Crystals that contain oxygen compared by volume per atom, band gap and density

For 12 crystals that contain oxygen, the volume per atom, band gap and density below were calculated with r2SCAN0 in VASP 6.6.1. Whether all these crystals can be made is not shown by such calculations, and some of them exist only on paper.

| crystal | volume per atom (Å³) | band gap (eV) | density (g/cm³) |
|---|---|---|---|
| BeO (rock salt) | 5.836 | 11.916 | 3.56 |
| BeO (zinc blende) | 6.741 | 10.034 | 3.08 |
| MgO (rock salt) | 9.069 | 8.111 | 3.69 |
| Mg2Al3GaO8 (R-3m) | 9.474 | 7.782 | 4.10 |
| SrSiO3 (cubic perovskite) | 9.627 | 6.317 | 5.65 |
| Mg2GaIn3O8 (R-3m) | 11.960 | 4.867 | 5.86 |
| Cu2O (Pn-3m) | 12.895 | 2.982 | 6.14 |
| BaSnO3 (cubic perovskite) | 13.833 | 4.065 | 7.30 |
| Ba2ZrSnO6 (Fm-3m) | 14.213 | 7.185 | 6.78 |
| BaZrO3 (cubic perovskite) | 14.655 | 5.868 | 6.27 |
| La2O3 (P-3m1) | 16.231 | 6.356 | 6.67 |
| BaO (rock salt) | 20.977 | 4.215 | 6.07 |

As a tendency, the density is higher where the volume per atom is larger. BaO and BaSnO3 go against it. Although the volume per atom of BaO (20.977 Å³) is larger than that of BaSnO3 (13.833 Å³), its density (6.07 g/cm³) is lower than the 7.30 g/cm³ of BaSnO3.

For any crystal, density equals mean atomic mass over volume per atom. In u and Å³ this ratio, times 1.6605, is in g/cm³. At 7.30 g/cm³, the density of BaSnO3 is the highest. At 3.08 g/cm³, that of BeO (zinc blende) is the lowest. For the 4 crystals that contain barium, the mean density is 6.61 g/cm³. For the rest it is 4.84 g/cm³.